Table of point defects in crystals that contain palladium with density of states near the Fermi level and defect formation energy

The table lists 8 point defects in crystals that contain palladium. For each crystal it gives the density of states near the Fermi level and defect formation energy. All values were calculated with PBE+D3(BJ) in VASP.

| crystal | crystal structure | defect | DOS within 0.4 eV of the Fermi level (states/eV per atom) | defect formation energy (eV) |
|---|---|---|---|---|
| Pd2Te2SeS | P3m1 | Pd vacancy (next to 6 Te), cell of 35 atoms | 0.477 | 1.68 |
| Nb2PdS3O3 | Cm | O interstitial, cell of 28 atoms | 0.130 | -0.65 |
| TaNbPdS6 | Cm | Pd interstitial, cell of 28 atoms | 0.238 | -0.05 |
| PdAs2 | I4/mmm | As vacancy, cell of 26 atoms | 0.374 | -0.01 |
| PdBi2 | I4/mmm | Bi vacancy, −1.2% biaxial strain in the (001) plane, cell of 26 atoms | 0.370 | 0.88 |
| Ta2PdS6 | C2/m | S vacancy (site 1 of 3), cell of 26 atoms | 0.247 | 2.10 |
| PdPtTe2S2 | Pm | S-on-Te antisite (9-fold site), cell of 24 atoms | 0.337 | 0.11 |
| AlPd4RuI2 | I4/mmm | Al vacancy, cell of 31 atoms | 0.881 | 4.48 |

Of all crystals here, the Al vacancy in AlPd4RuI2 has the highest density of states near the Fermi level. Its value is 0.881 states/eV per atom. The lowest density of states near the Fermi level is that of the O interstitial in Nb2PdS3O3, at 0.130 states/eV per atom. The density of states near the Fermi level mostly grows with the defect formation energy. A few crystals may break this pattern. Compare the S vacancy in Ta2PdS6 with the As vacancy in PdAs2. The defect formation energy is higher for the S vacancy in Ta2PdS6, at 2.10 eV against -0.01 eV. The density of states near the Fermi level of the S vacancy in Ta2PdS6, 0.247 states/eV per atom, is nevertheless lower than that of the As vacancy in PdAs2, 0.374 states/eV per atom. The 5 crystals that contain sulfur have a mean density of states near the Fermi level of 0.286 states/eV per atom. The remaining crystals average 0.542 states/eV per atom.

Each defect is neutral. Its energy assumes that atoms come from or go to the pure elements.